### Results for crystals of three elements: maximum atomic spin moment, density of states near the Fermi level and degree of spin polarisation near the Fermi level

I computed the maximum atomic spin moment, density of states near the Fermi level and degree of spin polarisation near the Fermi level for 20 crystals of three elements with WC, using Quantum ESPRESSO, and collect the results in the following table. The structures used here had already been relaxed with PBEsol.

```
crystal          structure  max. spin moment of an atom (μB)  DOS within 0.2 eV of the Fermi level (states/eV per atom)  degree of spin polarisation (%)
Co2NiRu             P4/mmm                               1.3                                                        1.4                            34.09
Li2VSe2              P-4m2                               2.3                                                        0.4                            98.18
Li2CoSe2             P-4m2                               2.0                                                        0.5                            26.36
Fe3NiN               Pm-3m                               2.2                                                        1.0                            53.89
TiNbO4               P-4m2                               0.4                                                        0.7                            83.84
NiAg2Rh             P4/mmm                               0.6                                                        1.3                            50.37
NaFeF3                Cmcm                               3.4                                                        0.6                           100.00
TiNbCu3               I4mm                               0.1                                                        0.6                             1.52
Li2CrSe2             P-4m2                               3.4                                                        0.4                           100.00
Fe3ReN               Pm-3m                               1.4                                                        1.4                            48.17
FeCo2Ni              P-6m2                               2.3                                                        1.1                            59.81
CoCu4Pt               R-3m                               1.6                                                        1.2                            61.02
KCrF3     cubic perovskite                               3.2                                                        0.2                           100.00
TiFe3N               Pm-3m                               0.6                                                        0.8                            32.88
Al2CoIr             P4/mmm                               0.3                                                        0.3                            15.13
Fe6NiPt             P4/mmm                               2.7                                                        0.9                            59.28
Co2NiCu              P-6m2                               1.7                                                        0.9                            64.10
CoNi2Cu2              R-3m                               1.7                                                        1.0                            64.09
InCo4Bi              P-6m2                               1.3                                                        1.7                            62.09
Ga2Fe6C             P4/mmm                               2.1                                                        0.7                            69.54
```

In most cases, the crystal with the higher degree of spin polarisation near the Fermi level also has the larger maximum atomic spin moment. The tendency does not hold for TiNbO4 and Li2CoSe2: although the degree of spin polarisation near the Fermi level of TiNbO4 (83.84 %) is higher than that of Li2CoSe2 (26.36 %), the maximum atomic spin moment of TiNbO4 (0.4 μB) is smaller than that of Li2CoSe2 (2.0 μB). I average the maximum atomic spin moment separately: 0.4 μB for the 3 crystals that contain titanium, and 2.0 μB for the rest.